## Density and volume per atom of crystals of space group P6_3/mmc

Here you find calculated density and volume per atom for 8 crystals of space group P6_3/mmc. The method is PET-OMat-S+D3(BJ), and the program is UPET.

```
crystal,density (g/cm³),volume per atom (Å³)
CsVBr3,4.46,31.5
GaS,3.94,21.5
InSe,5.45,29.5
KZnP,3.16,23.8
LiO,2.43,7.8
Li3Sb,3.24,18.2
ScGaO3,4.83,11.2
AlAgO2,6.27,11.1
```

Plot density against volume per atom for these crystals. The points show no clear pattern. Density is the mean atomic mass divided by the volume per atom. With mass in u and volume in Å³, multiply by 1.6605 to get g/cm³. Of all crystals in the table, CsVBr3 has the largest volume per atom (31.5 Å³). LiO has the smallest volume per atom (7.8 Å³).